## A table of distance to the site's neighbours, change in volume per atom and density of states near the Fermi level for point defects in crystals that contain sulfur

For 8 point defects in crystals that contain sulfur, the distance to the site's neighbours, change in volume per atom and density of states near the Fermi level were computed with r2SCAN+D3(BJ) in VASP 6.6.1, and the results appear in the table.

```
crystal      crystal structure                      defect  mean distance to neighbours (Å)  change in volume (%)  DOS within 0.4 eV of the Fermi level (states/eV per atom)
TaWS4                    P-6m2  Bi-doped, cell of 24 atoms                            2.656                   4.2                                                        0.2
Nb2WMoS8                  Pmm2                    12.5% Bi                            2.685                   2.0                                                        0.4
Pt4Te3Se3S2               P3m1                    16.7% Cl                            2.656                   0.9                                                        0.3
TaS2                       R3m                      25% Nb                            2.472                  -0.2                                                        0.5
NbW2MoS8                    Cm                     12.5% P                            2.405                  -0.7                                                        0.4
HfNbSnS6                  P3m1  Ta-doped, cell of 36 atoms                            2.471                  -1.4                                                        0.3
Zr2Pt3Se7S3               P3m1                    14.3% As                            2.469                  -2.0                                                        0.2
TiPtS4                   P-3m1   N-doped, cell of 24 atoms                            1.943                  -4.4                                                        0.2
```

The distance to the site's neighbours ranged from 1.943 Å for N-doped TiPtS4 to 2.685 Å for Nb2WMoS8 with 12.5% Bi. The distance to the site's neighbours and the change in volume per atom tended to go up together in this table. One exception was Nb2WMoS8 with 12.5% Bi compared with Bi-doped TaWS4. Its distance to the site's neighbours was larger, at 2.685 Å versus 2.656 Å, but its change in volume per atom, at 2.0 %, was smaller than the 4.2 % of Bi-doped TaWS4.